The table below lists the effective hole mass and minimum direct gap of 13 crystals that contain chlorine, as calculated with GLLB-SC in GPAW 26.7.0. Relaxation of the crystal structures had been carried out beforehand with PBEsol. The mean atomic mass given in the table was not a result of the calculations but followed from the chemical formula.

```
crystal             hole mass (mₑ)  minimum direct gap (eV)  mean atomic mass (u)
Ca2PCl (R-3m)                  0.8                      3.4                  36.6
Sr2H2BrCl (P4mm)               0.9                      7.0                  48.8
Zn3Sb2S2Cl8 (C2/m)             1.8                      4.6                  52.5
IClO (R-3)                     1.3                      2.5                  59.4
CsCu2Cl3 (Cmcm)                2.7                      4.7                  61.1
Cs2TeCl6 (Fm-3m)               2.4                      4.3                  67.3
Cs2YAgCl6 (Fm-3m)              0.9                      7.0                  67.5
BaCl2 (fluorite)               1.3                      9.7                  69.4
Cs2PtCl6 (Fm-3m)               4.5                      3.6                  74.8
Cs2CuBiCl6 (Fm-3m)             0.5                      3.4                  75.1
PbClF (P4/nmm)                 0.9                      5.9                  87.2
TlCl (Cmcm)                    0.5                      4.0                 119.9
TlCl (rock salt)               0.5                      4.1                 119.9
```

The minimum direct gap ranged from 2.5 eV for IClO to 9.7 eV for BaCl2. Across these crystals, the minimum direct gap varied without any evident pattern with respect to the effective hole mass.